Calculated values of band gap, ionisation energy and electron affinity for a set of films with (110) faces

The table below lists the band gap, ionisation energy and electron affinity of 11 films with (110) faces, all calculated with PBEsol in GPAW. The structures used here were relaxed beforehand with LDA.

```
crystal         crystal structure                     film  band gap (eV)  ionisation energy (eV)  electron affinity (eV)
CaF2(110)                fluorite                    9.4 Å           5.77                    6.63                     0.9
Ta2O5(110)                   Cmmm                   11.0 Å           2.38                    6.51                     4.1
SiS2(110)                   I-42d                   13.3 Å           2.38                    6.37                     4.0
ZrSnS4(110)                  Imma                    5.1 Å           0.94                    5.98                     5.0
ZrHfO4(110)                I4_1/a                    7.1 Å           3.48                    5.71                     2.2
CdTe(110)             zinc blende                    9.1 Å           1.48                    5.25                     3.8
InSb(110)                       –  11 Å, Sb at the surface           0.54                    4.54                     4.0
InCuTe2(110)                I-42d                    8.7 Å           0.81                    4.49                     3.7
GaSb(110)             zinc blende                   17.1 Å           0.48                    4.49                     4.0
In5Bi2Sb3(110)                  –  11 Å, Bi at the surface           0.47                    4.19                     3.7
SrO(110)                rock salt                    7.2 Å           1.95                    3.20                     1.2
```

- Crystals with a larger band gap tend to have a higher ionisation energy as well, though not in every case.
- One exception is SrO(110). Its band gap is larger than that of InSb(110) (1.95 eV against 0.54 eV), yet its ionisation energy is lower (3.20 eV against 4.54 eV).
- The largest band gap in this set belongs to CaF2(110) (5.77 eV). The smallest belongs to In5Bi2Sb3(110) (0.47 eV).